Gap between filled and empty levels and maximum atomic spin moment across a set of point defects in crystals that contain aluminium

The table lists the gap between filled and empty levels and maximum atomic spin moment of 8 point defects in crystals that contain aluminium, all calculated with HSEsol in the unnamed code. The atoms sit where a prior r2SCAN relaxation put them.

| crystal | crystal structure | defect | gap between filled and empty levels (eV) | max. spin moment of an atom (μB) |
|---|---|---|---|---|
| MnAlO3 | P-1 | F-doped, cell of 30 atoms | 2.22 | 4.012 |
| Al3GaO6 | Cm | Al vacancy (site 1 of 3), cell of 29 atoms | 1.56 | 0.687 |
| TaAlO4 | Pbcn | W-doped, cell of 48 atoms | 1.43 | 0.432 |
| AlGa7N8 | Cm | Si-doped, cell of 48 atoms | 0.86 | 0.175 |
| AlGaIn2As2P2 | Fmm2 | Fe-doped, cell of 32 atoms | 0.80 | 3.692 |
| Al5In3N8 | Pm | Ti-doped, cell of 32 atoms | 0.40 | 0.660 |
| Sc2AlGaO6 | R3 | Zn-doped, cell of 40 atoms | 0.00 | 0.154 |
| AlGa3O6 | R3 | Zn-doped, cell of 40 atoms | 0.00 | 0.114 |

The maximum atomic spin moment spans from Zn-doped AlGa3O6, at 0.114 μB, to F-doped MnAlO3, at 4.012 μB. As the gap between filled and empty levels goes up, the maximum atomic spin moment mostly goes up with it. Take W-doped TaAlO4 and Fe-doped AlGaIn2As2P2: the gap between filled and empty levels is larger for W-doped TaAlO4 (1.43 eV against 0.80 eV), but the maximum atomic spin moment is smaller (0.432 μB against 3.692 μB). The same thing happens with Si-doped AlGa7N8 and Ti-doped Al5In3N8. Si-doped AlGa7N8 has the larger gap between filled and empty levels of the two, 0.86 eV compared with 0.40 eV, and still its maximum atomic spin moment of 0.175 μB is smaller than that of Ti-doped Al5In3N8, which is 0.660 μB.